Electron affinity and band gap of films with (11-20) faces

The table lists the electron affinity and band gap of 11 films with (11-20) faces, calculated with optB86b-vdW in VASP. Before these calculations, r2SCAN relaxes the crystal structures.

\begin{tabular}{lrrrr}
\hline
crystal & crystal structure & film & electron affinity (eV) & band gap (eV) \\
\hline
AlGaPN(11-20) & P3m1 & 5.2 Å & 4.39 & 1.110 \\
CaGaGeH(11-20) & P3m1 & 8.3 Å & 3.67 & 0.629 \\
Cd2SeS(11-20) & P3m1 & 8.4 Å & 4.45 & 1.644 \\
InB3Sb2P2(11-20) & R3m & 9.3 Å & 4.51 & 0.383 \\
GeSn2Te2Se(11-20) & P3m1 & 4.3 Å & 3.97 & 0.878 \\
CsLuS2(11-20) & R-3m & 7.9 Å & 2.07 & 2.281 \\
InBP2(11-20) & R3m & 7.3 Å & 4.53 & 0.627 \\
Pb3Se2S(11-20) & P-3m1 & 4.3 Å & 3.37 & 1.510 \\
SiGeSn(11-20) & P3m1 & 4.2 Å, H-capped & 3.19 & 1.847 \\
ScGaN2(11-20) & P3m1 & 10.1 Å & 2.71 & 1.806 \\
KClO3(11-20) & R3m & 17.1 Å & 1.54 & 5.021 \\
\hline
\end{tabular}

The electron affinity and the band gap largely move in opposite directions. Cd2SeS(11-20) breaks the pattern relative to CaGaGeH(11-20). Its electron affinity is larger (4.45 eV against 3.67 eV), and still its band gap is larger (1.644 eV against 0.629 eV).

KClO3(11-20) shows the smallest electron affinity, 1.54 eV, and InBP2(11-20) the largest, 4.53 eV. We split the table: the 3 crystals that contain phosphorus average 4.48 eV in electron affinity, the others 3.12 eV.